Distance to the site's neighbours and change in volume per atom computed for point defects in crystals that contain silicon

Below are distance to the site's neighbours and change in volume per atom of 10 point defects in crystals that contain silicon. All values were calculated in MACE 0.3.16 with MACE-MPA-0.

\begin{tabular}{lrrrr}
\hline
crystal & crystal structure & defect & mean distance to neighbours (Å) & change in volume (\%) \\
\hline
SiO2 & P3\_121 & 16.7\% Al & 1.74 & 9.629 \\
Si3N4 & P6\_3/m & 6.25\% O & 1.82 & 0.585 \\
Si4Ge3C & P-43m & 6.25\% Al & 2.03 & 0.337 \\
Ca2SiO4 & I4/mmm & S-doped, cell of 35 atoms & 2.20 & 6.652 \\
TiSiC2 & R3m & 7.14\% P & 2.32 & 3.108 \\
SiGe4 & I-4m2 & Mn-doped, cell of 30 atoms & 2.44 & 0.504 \\
TiCoNiSi6 & P3m1 & 16.7\% Ga & 2.59 & 2.575 \\
NbSi2 & I4/mmm & Al-doped, cell of 27 atoms & 2.71 & 0.266 \\
ScZnSi & P-6m2 & 16.7\% Ti & 2.91 & -6.200 \\
Sr2Si & Pnma & 25\% P & 3.39 & -0.452 \\
\hline
\end{tabular}

Crystals with a larger distance to the site's neighbours mostly have a smaller change in volume per atom. TiCoNiSi6 with 16.7% Ga is an exception: its distance to the site's neighbours is larger than that of Si4Ge3C with 6.25% Al (2.59 Å against 2.03 Å), yet its change in volume per atom is larger (2.575 % against 0.337 %). Another exception: S-doped Ca2SiO4 exceeds Si3N4 with 6.25% O in distance to the site's neighbours (2.20 Å against 1.82 Å), while its change in volume per atom of 6.652 % is larger than the 0.585 % of Si3N4 with 6.25% O.